Calculated band gap, electron affinity and ionisation energy of films with (11-20) faces

For 11 films with (11-20) faces, the band gap, electron affinity and ionisation energy listed here come from calculations with WC, carried out in GPAW. These calculations started from structures already relaxed with PBEsol.

```
crystal          crystal structure   film  band gap (eV)  electron affinity (eV)  ionisation energy (eV)
AlBN2(11-20)                  P3m1  8.6 Å            2.7                     2.4                     5.2
MgCdSe2(11-20)                 R3m  4.3 Å            2.4                     3.6                     6.1
LiCuBrCl(11-20)               P3m1  7.8 Å            2.2                     2.5                     4.7
ZnSe(11-20)               wurtzite  8.0 Å            2.2                     3.7                     5.9
GaAlN2(11-20)                  R3m  9.4 Å            2.1                     3.6                     5.8
NaBiS2(11-20)                 R-3m  8.0 Å            1.8                     3.0                     4.8
Li3AgPCl(11-20)                R3m  3.5 Å            1.3                     2.0                     3.3
Mg3Te2S(11-20)               P-3m1  8.0 Å            1.1                     3.9                     5.0
Hg2SeS(11-20)                 P3m1  8.5 Å            0.9                     4.7                     5.6
Al2SbP(11-20)                  R3m  8.2 Å            0.9                     4.2                     5.0
AlSb(11-20)               wurtzite  6.5 Å            0.5                     4.4                     4.9
```

There is a general trend linking the two properties. Crystals whose electron affinity is larger mostly have a band gap that is smaller. MgCdSe2(11-20) and Li3AgPCl(11-20) go against the tendency: MgCdSe2(11-20) has the larger electron affinity of the two (3.6 eV against 2.0 eV), while its band gap is larger (2.4 eV against 1.3 eV).

Likewise, the electron affinity of ZnSe(11-20) is larger than that of NaBiS2(11-20), 3.7 eV against 3.0 eV, and still its band gap is larger, with 2.2 eV for ZnSe(11-20) compared with 1.8 eV for NaBiS2(11-20). The largest band gap in the table belongs to AlBN2(11-20), at 2.7 eV, while AlSb(11-20) sits at the other end with 0.5 eV.